The table lists the mean nearest-neighbour distance and band gap of 10 crystals of space group C2, which I calculated with PBEsol in the unnamed code.

```
crystal,mean nearest-neighbour distance (Å),band gap (eV)
Al3InAs2N2,2.0891,0.9
Ga4Cu2P2SeS3,2.3058,0.4
LuInSi2O7,1.7313,3.5
CuAuSn6Bi2,2.7934,0.0
TiNiSi2Ge2,2.5221,0.0
Zn3Si2GeP6,2.2924,0.5
MgZnSi2Sb2As2,2.4724,0.4
FePdSn3Pb,2.8020,0.0
Ga3InB2P6,2.1210,0.9
SiSnSe2S2,2.2324,1.6
```

Most crystals with a larger band gap have a smaller mean nearest-neighbour distance. This does not hold for SiSnSe2S2 and Al3InAs2N2. With 1.6 eV against 0.9 eV, SiSnSe2S2 has the larger band gap, yet its mean nearest-neighbour distance is larger: 2.2324 Å against 2.0891 Å. At the top of the range in mean nearest-neighbour distance is FePdSn3Pb with 2.8020 Å, at the bottom LuInSi2O7 with 1.7313 Å. Measured band gaps are usually larger than those calculated with PBEsol.